The formation energy and volume per atom of crystals of space group P3m1

The table lists the formation energy and volume per atom of 10 crystals of space group P3m1. The values were calculated with r2SCAN+rVV10 in VASP 6.6.1. The mean atomic mass depends only on the formula. The calculations do not affect it.

| crystal | formation energy (eV/atom) | mean atomic mass (u) | volume per atom (Å³) |
|---|---|---|---|
| TaWTeSe3 | -0.58 | 121.55 | 22.8 |
| Ga3B5P2N6 | 0.06 | 25.58 | 13.3 |
| TaReSe2S2 | -0.69 | 98.20 | 20.0 |
| PtMoTe2S2 | -0.26 | 101.73 | 21.6 |
| ScGaGe2Te5 | -0.45 | 99.77 | 27.6 |
| HfTiC2 | -0.79 | 62.59 | 13.4 |
| GeSn6C5 | 0.71 | 70.41 | 17.7 |
| TiNbCN | -1.23 | 41.70 | 10.4 |
| AlGa2SbN2 | -0.54 | 52.70 | 16.2 |
| MgGeN2 | -0.59 | 31.24 | 11.9 |

The table shows a tendency. The larger the volume per atom, the higher the mean atomic mass, in most cases. Ga3B5P2N6 and TiNbCN are an exception. Ga3B5P2N6 has the larger volume per atom (13.3 Å³ against 10.4 Å³). Yet its mean atomic mass is lower, at 25.58 u against 41.70 u. Of the crystals in the table, ScGaGe2Te5 has the largest volume per atom, at 27.6 Å³. TiNbCN has the smallest, at 10.4 Å³.